The table lists the minimum direct gap, ionisation energy, surface energy and electron affinity of 12 films with (001) faces, calculated with PBEsol in GPAW.

| crystal | crystal structure | film | minimum direct gap (eV) | ionisation energy (eV) | surface energy (J/m²) | electron affinity (eV) |
|---|---|---|---|---|---|---|
| TiWO4(001) | P2_1/c | 4.9 Å | 0.34 | 4.781 | 1.02 | 4.438 |
| Pb3Te2Se(001) | Immm | 13.4 Å | 0.44 | 4.587 | 0.36 | 4.295 |
| BaTiAg2Se4(001) | I222 | 12.6 Å | 0.71 | 5.057 | 0.27 | 4.345 |
| BaO2(001) | I4/mmm | 13.5 Å | 2.10 | 4.402 | 0.29 | 2.302 |
| Na4ZnCdS4(001) | I222 | 16.3 Å | 2.13 | 4.854 | 0.32 | 2.724 |
| MgSe(001) | rock salt | 10.9 Å | 2.32 | 5.405 | 0.40 | 3.378 |
| CaS(001) | rock salt | 11.3 Å | 2.33 | 4.872 | 0.49 | 2.541 |
| SrH2(001) | Pnma | 10.8 Å | 3.03 | 4.215 | 0.62 | 1.394 |
| ZrO2(001) | Pnma | 6.5 Å | 3.70 | 6.680 | 1.11 | 3.163 |
| K2MgH2F2(001) | I4/mmm | 19.9 Å | 3.72 | 4.280 | 0.14 | 0.699 |
| NaH(001) | rock salt | 12.0 Å | 4.03 | 4.139 | 0.23 | 0.859 |
| KF(001) | rock salt | 10.6 Å | 5.35 | 6.055 | 0.19 | 0.710 |

Crystals with a larger electron affinity tend to have a smaller minimum direct gap. The tendency does not hold for ZrO2(001) and BaO2(001). Although ZrO2(001) has a larger electron affinity, 3.163 eV against 2.302 eV, its minimum direct gap of 3.70 eV is larger than the 2.10 eV of BaO2(001). Averaged over the 3 crystals that contain selenium, the minimum direct gap is 1.16 eV. The remaining crystals average 2.97 eV.